**Poisson's ratio, bulk modulus, elastic constant C11 and elastic constant C44 for a set of crystals of space group R3m**

The table lists the Poisson's ratio, bulk modulus, elastic constant C11 and elastic constant C44 of 8 crystals of space group R3m. All values were calculated with SevenNet-0 in SevenNet.

| crystal | Poisson's ratio | bulk modulus (GPa) | C11 (GPa) | C44 (GPa) |
|---|---|---|---|---|
| AlAuSe2 | 0.39 | 31.9 | 87 | 4 |
| AlGa3Cd4As4S4 | 0.36 | 51.6 | 74 | 11 |
| YAgSO | 0.39 | 72.6 | 137 | 14 |
| MgInAsSe | 0.31 | 41.2 | 67 | 15 |
| YAgTeO | 0.42 | 43.5 | 47 | 18 |
| YAgSeO | 0.37 | 69.7 | 116 | 20 |
| GaAlAs2 | 0.29 | 63.0 | 108 | 27 |
| AlB4Sb4N | 0.33 | 85.8 | 143 | 29 |

The elastic constant C11 largely follows the bulk modulus. Crystals with a higher bulk modulus mostly show a higher elastic constant C11. Compare YAgTeO with AlAuSe2. The bulk modulus of YAgTeO is higher, at 43.5 GPa against 31.9 GPa. But its elastic constant C11 is lower, at 47 GPa against 87 GPa. The highest bulk modulus in the table belongs to AlB4Sb4N (85.8 GPa). The lowest bulk modulus belongs to AlAuSe2 (31.9 GPa).